Using r2SCAN+rVV10 in the unnamed plane-wave code, we calculated the minimum direct gap, ionisation energy and mean nearest-neighbour distance of 15 films with (110) faces, and the results are listed below.

```
crystal        crystal structure                    film  minimum direct gap (eV)  ionisation energy (eV)  mean nearest-neighbour distance (Å)
ScInN2(110)               P4/mmm                   9.1 Å                     0.97                    3.91                                2.223
Cs3AlF6(110)               Fm-3m                   6.5 Å                     5.73                    6.62                                2.130
YPO4(110)               I4_1/amd                   9.7 Å                     5.38                    7.66                                1.665
GaP(110)             zinc blende                   3.9 Å                     2.39                    5.82                                2.277
Cs2PtBr6(110)                  –  8 Å, Br at the surface                     1.85                    6.67                                2.746
HgZnTe2(110)               I-42d                  11.1 Å                     1.33                    5.24                                2.650
CaF2(110)               fluorite                   9.4 Å                     6.43                    7.03                                2.296
Cu4SeO(110)                P-43m                  13.2 Å                     0.60                    5.28                                1.964
ScN(110)             zinc blende                   6.8 Å                     2.04                    3.79                                2.034
AlWO4(110)                  C2/m                   9.7 Å                     1.32                    5.59                                1.854
InAgS2(110)               Pna2_1                  10.6 Å                     1.13                    6.05                                2.419
BP(110)              zinc blende                   6.4 Å                     1.79                    5.99                                1.911
TiO2(110)                 rutile                   6.4 Å                     2.82                    7.84                                1.846
SiGeO4(110)               I4_1md                   4.3 Å                     3.96                    9.08                                1.731
AlN(110)             zinc blende                  18.6 Å                     3.48                    5.85                                1.865
```

Crystals with a higher ionisation energy tend to have a larger minimum direct gap as well, though there are exceptions. Exceptions exist. For InAgS2(110), the ionisation energy is 6.05 eV and the minimum direct gap 1.13 eV, for ScN(110) they are 3.79 eV and 2.04 eV, so the ionisation energy of InAgS2(110) is higher while its minimum direct gap is smaller. Splitting the table, the 3 entries that contain nitrogen come out at a mean ionisation energy of 4.52 eV, compared with 6.57 eV for the remainder. Of all entries, SiGeO4(110) has the highest ionisation energy at 9.08 eV, and ScN(110) has the lowest ionisation energy at 3.79 eV. A similar ionisation energy does not guarantee a similar minimum direct gap. For Cs3AlF6(110) the values are 6.62 eV and 5.73 eV, for Cs2PtBr6(110) they are 6.67 eV and 1.85 eV.